**Results for gold vacancies: density of states near the Fermi level, maximum shift of a host atom and outward shift of the neighbours**

For 8 gold vacancies, density of states near the Fermi level, maximum shift of a host atom and outward shift of the neighbours were calculated with PBE using VASP. The results are given below.

```
crystal,crystal structure,defect,DOS within 0.4 eV of the Fermi level (states/eV per atom),max. shift of a host atom (Å),mean outward shift of neighbours (Å)
AuSb2,Pa-3,"Au vacancy, cell of 23 atoms",0.477,0.3,-0.21
InAu2BiSb2,R3m,"Au vacancy (8-fold site), cell of 23 atoms",0.455,0.5,-0.18
BaTaAl4Au4,P4mm,"Au vacancy (site 1 of 3), cell of 29 atoms",0.452,1.0,-0.55
CuAu,P4/mmm,"Au vacancy, cell of 31 atoms",0.300,0.1,-0.06
Au5Sn,R32,"Au vacancy (next to 9 Au and 3 Sn), cell of 23 atoms",0.299,0.1,-0.06
CuAu7,C2/m,"Au vacancy (site 3 of 4), cell of 23 atoms",0.294,0.1,-0.04
AlAu2,I4/mmm,"Au vacancy, cell of 26 atoms",0.288,0.2,-0.06
NaAu2,cubic Laves,"Au vacancy, cell of 23 atoms",0.262,0.0,-0.04
```

Maximum shift of a host atom ranges from 0.0 Å for the Au vacancy in NaAu2 to 1.0 Å for the Au vacancy in BaTaAl4Au4. Outward shift of the neighbours and maximum shift of a host atom tend to move in opposite directions in this table. The Au vacancy in InAu2BiSb2 and the Au vacancy in AuSb2 deviate from this tendency. The Au vacancy in InAu2BiSb2 has the larger outward shift of the neighbours of the two (-0.18 Å against -0.21 Å), yet its maximum shift of a host atom is larger than that of the Au vacancy in AuSb2 (0.5 Å against 0.3 Å).